**Crystals of space group Pm-3m compared by effective electron mass and minimum direct gap**

For 7 crystals of space group Pm-3m, effective electron mass and minimum direct gap were computed using PBEsol in FLEUR, and the results are collected below. The mean atomic mass is not a calculated result. It follows directly from the formula.

\begin{tabular}{lrrr}
\hline
crystal & electron mass (mₑ) & mean atomic mass (u) & minimum direct gap (eV) \\
\hline
K3IO & 0.311 & 52.0 & 1.093 \\
K3AuO & 0.338 & 66.1 & 0.526 \\
Ba3GeO4 & 0.336 & 68.6 & 1.515 \\
Ba3GeS4 & 0.208 & 76.6 & 1.336 \\
Ba3PbS4 & 0.212 & 93.4 & 1.661 \\
Ba3GeSe4 & 0.180 & 100.1 & 1.244 \\
Ba3GeTe4 & 0.149 & 124.4 & 1.022 \\
\hline
\end{tabular}

The effective electron mass ranges from 0.149 mₑ for Ba3GeTe4 to 0.338 mₑ for K3AuO. In general, the mean atomic mass falls as the effective electron mass rises, with a few departures. Not every pair fits. K3AuO has 0.338 mₑ for the effective electron mass and K3IO has 0.311 mₑ, but the mean atomic mass of K3AuO (66.1 u) is higher than that of K3IO (52.0 u). Down one group of the periodic table the effective electron mass goes down step by step: Ba3GeO4 0.336 mₑ, Ba3GeS4 0.208 mₑ, Ba3GeSe4 0.180 mₑ, Ba3GeTe4 0.149 mₑ. The 3 crystals that contain oxygen have a mean effective electron mass of 0.328 mₑ. The others average 0.187 mₑ.